The following table gives band gaps for 13 crystals that contain oxygen, as calculated by FLEUR MaX-R8.1 at the LDA level. Input structures: relaxed with PBE+D3(BJ). Mean atomic masses are obtained from the formulas and are independent of the calculations.

```json
[
  {"crystal": "YScO3", "structure": "P3m1", "mean atomic mass (u)": 36.37, "band gap (eV)": 3.55},
  {"crystal": "BiBrO", "structure": "P4/nmm", "mean atomic mass (u)": 101.63, "band gap (eV)": 2.04},
  {"crystal": "ZrCdBr2O2", "structure": "P4mm", "mean atomic mass (u)": 65.91, "band gap (eV)": 1.21},
  {"crystal": "PtSO", "structure": "R3m", "mean atomic mass (u)": 81.05, "band gap (eV)": 1.06},
  {"crystal": "LiLaO2", "structure": "P4/mmm", "mean atomic mass (u)": 44.46, "band gap (eV)": 0.84},
  {"crystal": "AlInO3", "structure": "R3m", "mean atomic mass (u)": 37.96, "band gap (eV)": 0.47},
  {"crystal": "BaGeCO", "structure": "P3m1", "mean atomic mass (u)": 59.49, "band gap (eV)": 0.35},
  {"crystal": "PtSO", "structure": "P4/nmm", "mean atomic mass (u)": 81.05, "band gap (eV)": 0.00},
  {"crystal": "FeNiO4", "structure": "R-3m", "mean atomic mass (u)": 29.76, "band gap (eV)": 0.00},
  {"crystal": "As2Se2O", "structure": "P4/nmm", "mean atomic mass (u)": 64.76, "band gap (eV)": 0.00},
  {"crystal": "In2IBrO2", "structure": "P4mm", "mean atomic mass (u)": 78.07, "band gap (eV)": 0.00},
  {"crystal": "NiSO", "structure": "R3m", "mean atomic mass (u)": 35.58, "band gap (eV)": 0.00},
  {"crystal": "MoSO", "structure": "P4/nmm", "mean atomic mass (u)": 48.00, "band gap (eV)": 0.00}
]
```

Across the listed crystals, band gap and mean atomic mass vary without a clear connection.